# Calculated net spin moment per atom and density of states near the Fermi level for crystals that contain iron

Calculations with PBEsol in VASP were carried out for 9 crystals that contain iron, and the resulting net spin moment per atom and density of states near the Fermi level are tabulated below. No statement on whether these crystals can be made is implied by the calculations. Some of them have not been made and exist only on paper.

| crystal | structure | net moment per atom (μB) | DOS within 0.2 eV of the Fermi level (states/eV per atom) |
|---|---|---|---|
| Al3Fe2 | I4/mmm | 0.04 | 0.92 |
| LaFeS3 | cubic perovskite | 0.51 | 0.79 |
| Cd2Fe3Co3C2 | P4mm | 0.53 | 0.85 |
| MnAl2FeSn2 | P-4m2 | 0.37 | 0.74 |
| Fe4Co3Ni | Pmm2 | 1.89 | 1.10 |
| Ca2FeMoSi2 | P-4m2 | 0.37 | 0.68 |
| MnFe4Pd5 | P2/m | 1.71 | 0.70 |
| Fe2NiPd | Pmm2 | 1.57 | 0.90 |
| MnFeB2 | I-4m2 | 0.73 | 0.72 |

The density of states near the Fermi level ranges from 0.68 states/eV per atom for Ca2FeMoSi2 to 1.10 states/eV per atom for Fe4Co3Ni. No clear relation between the net spin moment per atom and the density of states near the Fermi level is seen in this table. The 3 crystals that contain manganese have a mean density of states near the Fermi level of 0.72 states/eV per atom, the others one of 0.87 states/eV per atom.